**Table of density, formation energy and lattice parameter a for crystals with the zinc-blende structure**

The table below lists the density, formation energy and lattice parameter a of 10 crystals with the zinc-blende structure, calculated with PET-OMat-S in UPET.

| crystal | density (g/cm³) | formation energy (eV/atom) | a (Å) |
|---|---|---|---|
| HgTe | 7.349 | -0.16 | 6.6690 |
| InAs | 5.307 | -0.23 | 6.1925 |
| ZrAs | 4.951 | -0.44 | 6.0633 |
| TiGe | 4.003 | 0.42 | 5.8474 |
| NiSb | 6.504 | 0.20 | 5.6907 |
| RuGe | 6.949 | 0.55 | 5.4962 |
| NiAs | 6.022 | 0.05 | 5.2820 |
| CoGe | 5.988 | 0.48 | 5.2650 |
| BeS | 2.351 | -1.08 | 4.8773 |
| MoN | 7.290 | -0.16 | 4.6444 |

Of the crystals listed, HgTe has the largest lattice parameter a, at 6.6690 Å, and MoN has the smallest, at 4.6444 Å. For the crystals listed, the lattice parameter a varies without any clear dependence on the formation energy.